Maximum shift of a host atom, outward shift of the neighbours and defect formation energy of point defects in crystals that contain hafnium

Table 1 lists the maximum shift of a host atom, outward shift of the neighbours and defect formation energy of 8 point defects in crystals that contain hafnium. I calculated all values with MACE-MPA-0 in MACE.

```
crystal     crystal structure                                                     defect  max. shift of a host atom (Å)  mean outward shift of neighbours (Å)  defect formation energy (eV)
HfTiNbN3                 I4mm  N vacancy (next to 4 Hf, 1 Nb and 1 Ti), cell of 29 atoms                           0.11                                 0.011                           2.8
Zr2Hf2TiN5               C2/m  N vacancy (next to 2 Hf, 1 Ti and 3 Zr), cell of 29 atoms                           0.07                                 0.036                           3.1
HfTi2CN2                 Imm2                  N vacancy (site 2 of 2), cell of 29 atoms                           0.12                                 0.075                           3.2
Hf2SnC               P6_3/mmc                        Hf-on-Sn antisite, cell of 32 atoms                           0.05                                 0.005                           1.4
HfSi7C8                    Pm                  C vacancy (site 7 of 8), cell of 31 atoms                           0.45                                 0.059                           0.9
ZrHf3O8                  P2/m          Zr-on-Hf antisite (site 2 of 2), cell of 24 atoms                           0.03                                 0.025                           0.7
Hf2CN                    R-3m                               Hf vacancy, cell of 27 atoms                           0.13                                 0.119                           4.9
ZrHf2SnO8               I-42m                        Zr-on-Hf antisite, cell of 24 atoms                           0.03                                 0.030                           0.5
```

On the whole, the maximum shift of a host atom rises with the outward shift of the neighbours: where the outward shift of the neighbours is larger, the maximum shift of a host atom is mostly larger too. The trend breaks down for the Zr-on-Hf antisite in ZrHf2SnO8 relative to the N vacancy in HfTiNbN3. Its outward shift of the neighbours is larger, at 0.030 Å against 0.011 Å, but its maximum shift of a host atom is smaller, at 0.03 Å against 0.11 Å.

The defects considered here carry no charge. Their energies are referenced to the pure elements, with which atoms are exchanged.